**Distance to the site's neighbours and change in volume per atom across point defects in crystals that contain oxygen**

The rows hold 11 point defects in crystals that contain oxygen. Their distance to the site's neighbours and change in volume per atom are calculated values, obtained with vdW-DF3-opt1 in Quantum ESPRESSO 7.5.

| crystal | crystal structure | defect | mean distance to neighbours (Å) | change in volume (%) |
|---|---|---|---|---|
| SrTiO3 | I4/mcm | Mg-doped, cell of 40 atoms | 2.70 | −1.66 |
| RuO2 | Pa-3 | 25% Bi | 2.35 | 13.42 |
| MgO | rock salt | Y-doped, cell of 54 atoms | 2.21 | 4.13 |
| ZnGa2O4 | spinel | Bi-doped, cell of 28 atoms | 2.20 | 6.71 |
| ZrSiO4 | I4_1/amd | Hf-doped, cell of 48 atoms | 2.19 | −0.20 |
| HfO2 | P4_2/nmc | Te-doped, cell of 48 atoms | 2.17 | 0.91 |
| InGaZnO4 | R3m | Ir-doped, cell of 49 atoms | 2.07 | −0.77 |
| PbO | P4/nmm | Ge-doped, cell of 32 atoms | 2.07 | −2.03 |
| TiO2 | I4_1/amd | Sc-doped, cell of 30 atoms | 2.06 | 1.68 |
| GeO2 | P4_2/mnm | Ta-doped, cell of 48 atoms | 1.98 | 2.84 |
| BaMoO4 | I4_1/a | W-doped, cell of 24 atoms | 1.79 | 0.11 |

At the top for distance to the site's neighbours stands Mg-doped SrTiO3, with 2.70 Å. At the bottom stands W-doped BaMoO4, with 1.79 Å. Here the change in volume per atom of a crystal does not help to predict its distance to the site's neighbours.